Density of states near the Fermi level and work function for a set of films with (110) faces

The table below lists the density of states near the Fermi level and work function of 17 films with (110) faces, calculated with LDA in VASP. The calculations were performed on crystal structures that had first been relaxed with r2SCAN.

```
crystal,crystal structure,film,DOS within 0.2 eV of the Fermi level (states/eV per atom),work function (eV)
La2BiTe(110),I4_1/amd,9.2 Å,0.66,3.4
LiSc2Pt(110),Heusler,4.6 Å,1.38,3.6
Zr3Si(110),P4_2/n,7.7 Å,1.10,3.7
Li2CdGe(110),Heusler,4.5 Å,0.32,3.7
ThSi2(110),I4_1/amd,7.2 Å,0.53,4.0
Nb2Mo3(110),C2/m,12.7 Å,0.81,4.3
In2Ir(110),antifluorite,4.5 Å,0.60,4.5
TaAlCu2(110),P4/mmm,10.1 Å,0.63,4.6
Ni3Sn4(110),C2/m,11.4 Å,0.62,4.7
NbMo(110),CsCl type,9.0 Å,0.89,4.7
TiAlCoRu(110),F-43m,10.4 Å,0.57,4.7
ReMoTe2S2(110),Imm2,15.0 Å,0.34,4.8
WMo2(110),I4/mmm,11.1 Å,0.78,4.8
Cr2In(110),I4/mmm,8.5 Å,0.75,4.9
Al3NiCuPt(110),P4mm,8.4 Å,0.34,4.9
AuW(110),CsCl type,18.1 Å,1.07,5.4
PdPt2(110),I4/mmm,9.8 Å,1.86,5.8
```

- The density of states near the Fermi level does not appear to follow the work function in any consistent way across this set of crystals.
- Of the crystals in the table, PdPt2(110) has the highest density of states near the Fermi level (1.86 states/eV per atom) and Li2CdGe(110) the lowest (0.32 states/eV per atom).
- Separating the 3 crystals that contain platinum from the remainder gives mean values of the density of states near the Fermi level of 1.19 states/eV per atom and 0.69 states/eV per atom, respectively.